The table below lists the mean nearest-neighbour distance, elastic constant C33 and minimum optical phonon frequency of 13 crystals of space group R3m, all calculated with PET-MAD-S 1.6 in UPET.

| crystal | mean nearest-neighbour distance (Å) | C33 (GPa) | min. optical phonon at Γ (cm⁻¹) |
|---|---|---|---|
| CaSnNCl | 2.4816 | 31.1 | 82.73 |
| LaCuSbCl | 2.4633 | 69.4 | 33.72 |
| Ga4InSb3As2 | 2.5773 | 110.1 | 32.28 |
| Al3In2SbAs4 | 2.5074 | 115.7 | 34.33 |
| Al2InBSb4 | 2.5455 | 118.0 | 31.65 |
| Si12Ge3Sn | 2.3806 | 165.4 | 41.17 |
| B2CS | 1.6925 | 223.4 | 283.21 |
| TiVWC | 2.2794 | 336.6 | 102.20 |
| Ti5W3C4 | 2.1037 | 356.4 | 25.68 |
| Ti2Si3C5 | 1.9126 | 365.9 | 103.08 |
| Ti3V2CN4 | 2.0797 | 412.3 | 129.73 |
| Ti4MoC2N3 | 2.1194 | 417.9 | 81.97 |
| TiAlCN | 2.0838 | 632.6 | 203.24 |

The mean nearest-neighbour distance and the elastic constant C33 largely run against each other here: a larger mean nearest-neighbour distance usually comes with a lower elastic constant C33. Compare Ti4MoC2N3 and B2CS. Ti4MoC2N3 has the larger mean nearest-neighbour distance, 2.1194 Å against 1.6925 Å, yet the elastic constant C33 of Ti4MoC2N3, at 417.9 GPa, is higher than the 223.4 GPa of B2CS. The elastic constant C33 is highest for TiAlCN (632.6 GPa) and lowest for CaSnNCl (31.1 GPa).